**Computed Young's modulus, mean nearest-neighbour distance, Poisson's ratio and lattice parameter c across crystals with the wurtzite structure**

The table below lists the Young's modulus, mean nearest-neighbour distance, Poisson's ratio and lattice parameter c of 14 crystals with the wurtzite structure, all calculated with PBE in VASP 6.6.1.

```json
[
  {"crystal": "PtSi", "Young's modulus (GPa)": 28.14, "mean nearest-neighbour distance (Å)": 2.3439, "Poisson's ratio": 0.454, "c (Å)": 6.995},
  {"crystal": "HfS", "Young's modulus (GPa)": 60.27, "mean nearest-neighbour distance (Å)": 2.4756, "Poisson's ratio": 0.402, "c (Å)": 8.153},
  {"crystal": "WC", "Young's modulus (GPa)": 178.76, "mean nearest-neighbour distance (Å)": 1.9882, "Poisson's ratio": 0.388, "c (Å)": 6.011},
  {"crystal": "FeSe", "Young's modulus (GPa)": 29.59, "mean nearest-neighbour distance (Å)": 2.4173, "Poisson's ratio": 0.378, "c (Å)": 6.684},
  {"crystal": "ZnO", "Young's modulus (GPa)": 111.61, "mean nearest-neighbour distance (Å)": 2.0027, "Poisson's ratio": 0.356, "c (Å)": 5.305},
  {"crystal": "HgSe", "Young's modulus (GPa)": 36.46, "mean nearest-neighbour distance (Å)": 2.7141, "Poisson's ratio": 0.356, "c (Å)": 7.255},
  {"crystal": "InN", "Young's modulus (GPa)": 138.76, "mean nearest-neighbour distance (Å)": 2.1843, "Poisson's ratio": 0.309, "c (Å)": 5.791},
  {"crystal": "InBi", "Young's modulus (GPa)": 35.49, "mean nearest-neighbour distance (Å)": 2.9621, "Poisson's ratio": 0.306, "c (Å)": 7.925},
  {"crystal": "ZnTe", "Young's modulus (GPa)": 56.67, "mean nearest-neighbour distance (Å)": 2.6751, "Poisson's ratio": 0.281, "c (Å)": 7.176},
  {"crystal": "InSb", "Young's modulus (GPa)": 48.64, "mean nearest-neighbour distance (Å)": 2.8705, "Poisson's ratio": 0.279, "c (Å)": 7.700},
  {"crystal": "GaN", "Young's modulus (GPa)": 260.34, "mean nearest-neighbour distance (Å)": 1.9678, "Poisson's ratio": 0.246, "c (Å)": 5.245},
  {"crystal": "AlN", "Young's modulus (GPa)": 301.44, "mean nearest-neighbour distance (Å)": 1.9016, "Poisson's ratio": 0.241, "c (Å)": 5.017},
  {"crystal": "GaAs", "Young's modulus (GPa)": 98.39, "mean nearest-neighbour distance (Å)": 2.4852, "Poisson's ratio": 0.228, "c (Å)": 6.674},
  {"crystal": "BN", "Young's modulus (GPa)": 856.42, "mean nearest-neighbour distance (Å)": 1.5675, "Poisson's ratio": 0.118, "c (Å)": 4.225}
]
```

There is a general tendency for a larger lattice parameter c to come with a larger mean nearest-neighbour distance, with some exceptions. An exception to this trend shows up with HgSe and HfS. Although HgSe has the larger mean nearest-neighbour distance of the two (2.7141 Å against 2.4756 Å), its lattice parameter c is smaller, at 7.255 Å against 8.153 Å. A clean group trend shows up in BN 1.5675 Å, AlN 1.9016 Å, GaN 1.9678 Å, InN 2.1843 Å. As one element moves down its group, the mean nearest-neighbour distance goes up each time. At the top of the range, the mean nearest-neighbour distance of InBi is largest, at 2.9621 Å. At the bottom sits BN, with 1.5675 Å.